# Calculated lattice parameter a, formation energy and density of states near the Fermi level of crystals of the WC type

This page gathers lattice parameter a, formation energy and density of states near the Fermi level for 7 crystals of the WC type. None of these numbers are measured. They come from rSCAN calculations run in VASP.

| crystal | a (Å) | formation energy (eV/atom) | DOS within 0.2 eV of the Fermi level (states/eV per atom) |
|---|---|---|---|
| WGe | 3.212 | 0.237 | 0.28 |
| WN | 2.853 | −0.195 | 0.50 |
| IrMo | 2.770 | −0.210 | 0.76 |
| WC | 2.913 | −0.234 | 0.13 |
| MoN | 2.861 | −0.466 | 0.53 |
| TaN | 2.937 | −1.374 | 0.03 |
| NbN | 2.949 | −1.396 | 0.09 |

The largest lattice parameter a in the table belongs to WGe (3.212 Å). The smallest lattice parameter a belongs to IrMo (2.770 Å). If you compare pairs of crystals, the one with the larger lattice parameter a mostly has the lower density of states near the Fermi level. The tendency does not hold for WGe and TaN. The lattice parameter a of WGe is 3.212 Å and that of TaN is 2.937 Å, but the density of states near the Fermi level of WGe (0.28 states/eV per atom) is higher than that of TaN (0.03 states/eV per atom).